What follows is a table of volume per atom and density for 9 crystals of two elements, computed with PBEsol in VASP 6.6.1. The mean atomic mass column did not need any calculation, since it comes straight from the chemical formula.

```
crystal             volume per atom (Å³)  density (g/cm³)  mean atomic mass (u)
Ti3Sn (Cmcm)                       17.33             6.28                 65.58
PtTe (R-3m)                        22.50            11.91                161.34
HfSi3 (Cu3Au type)                 15.18             7.19                 65.69
MgSe (Imm2)                        26.23             3.27                 51.64
MnS (wurtzite)                     19.99             3.61                 43.50
HfSi (Pnma)                        16.68            10.28                103.29
ZnCu (CsCl type)                   12.37             8.65                 64.46
WSn (rock salt)                    20.53            12.24                151.28
MnSi (P2_13)                       11.18             6.17                 41.51
```

- There is a tendency for a higher density to go with a higher mean atomic mass. It is a tendency, not a strict rule.
- The tendency does not hold for MnSi and MgSe. Although MnSi has a higher density (6.17 g/cm³ against 3.27 g/cm³), its mean atomic mass (41.51 u) is lower than that of MgSe (51.64 u).
- MgSe has the heavier atoms, yet it is the less dense of the two. That is because its volume per atom is larger: 26.23 Å³ for MgSe compared with 11.18 Å³ for MnSi. Since density is mean atomic mass divided by volume per atom, this is enough to account for it.
- Of the crystals in the table, WSn has the highest density (12.24 g/cm³) and MgSe the lowest density (3.27 g/cm³).